Listed here are the elastic constant C44, bulk modulus and transverse speed of sound of 16 crystals that contain zinc, each value calculated with PET-OMAD-S in UPET.

\begin{tabular}{lrrrr}
\hline
crystal & structure & C44 (GPa) & bulk modulus (GPa) & transverse speed of sound (km/s) \\
\hline
NaZn2 & cubic Laves & 24.4 & 40 & 2.17 \\
Mg2Zn2Te3Se & R3m & 12.4 & 43 & 1.82 \\
Zn7CdTe8 & R3m & 19.0 & 47 & 1.93 \\
ZnCd3Hg2Se5S & P3m1 & 13.7 & 53 & 1.54 \\
MgZn2Se3 & P3m1 & 17.6 & 56 & 2.17 \\
ZnTe & rock salt & 12.9 & 57 & 1.76 \\
ZnPbSe2 & R-3m & 26.0 & 62 & 1.61 \\
ZnCd3S4 & P-4m2 & 28.0 & 64 & 2.05 \\
Zn2CdHgS4 & P3m1 & 19.8 & 66 & 2.05 \\
MgZn2S3 & P3m1 & 20.5 & 68 & 2.75 \\
Zn2SeS & R3m & 26.2 & 69 & 2.51 \\
Zn6CdHgS8 & P3m1 & 22.8 & 70 & 2.37 \\
ZnS & rock salt & 50.0 & 88 & 3.09 \\
MgZn2O3 & P3m1 & 35.1 & 134 & 2.96 \\
ZnAu3 & Cu3Au type & 28.1 & 151 & 1.18 \\
Mg3ZnO4 & P4/mmm & 134.7 & 172 & 5.05 \\
\hline
\end{tabular}

The elastic constant C44 ranges from 12.4 GPa for Mg2Zn2Te3Se to 134.7 GPa for Mg3ZnO4. As a rule, the elastic constant C44 and the bulk modulus rise together in this table, though not in every case. The tendency does not hold for NaZn2 and ZnTe. The elastic constant C44 of NaZn2 is higher (24.4 GPa against 12.9 GPa), but its bulk modulus (40 GPa) is lower than that of ZnTe (57 GPa). Down the group, each replacement lowers the elastic constant C44: MgZn2O3 35.1 GPa, MgZn2S3 20.5 GPa, MgZn2Se3 17.6 GPa. In elastic constant C44, ZnCd3S4 and ZnAu3 are almost equal, at 28.0 GPa and 28.1 GPa. In bulk modulus they are not, at 64 GPa and 151 GPa.